This table gives the ionisation energy and minimum direct gap of 13 sheets that contain sulfur. The values are results of calculations with HSE06 in VASP. The crystal structures had been relaxed beforehand with r2SCAN.

\begin{tabular}{lrr}
\hline
crystal & ionisation energy (eV) & minimum direct gap (eV) \\
\hline
Mo2SeS3 & 6.18 & 2.1 \\
W2MoS6 & 6.20 & 2.1 \\
GaS & 6.77 & 3.7 \\
Zr2Se3S & 6.35 & 1.4 \\
HfSeS & 6.36 & 1.7 \\
WMoTe3S & 5.21 & 1.4 \\
In2Ge2S5 & 6.18 & 1.5 \\
HfS2 & 6.99 & 3.0 \\
Pt2SnS6 & 6.80 & 2.7 \\
Ge2Sb2S5 & 5.76 & 1.0 \\
SnS2 & 7.40 & 2.8 \\
PtS2 & 7.04 & 2.9 \\
GeSnS4 & 7.15 & 2.1 \\
\hline
\end{tabular}

A trend is visible. Crystals with a higher ionisation energy mostly show a larger minimum direct gap. Not every pair follows this. GeSnS4 has an ionisation energy of 7.15 eV, and GaS one of 6.77 eV. The minimum direct gap of GeSnS4 is smaller, however, at 2.1 eV compared with 3.7 eV.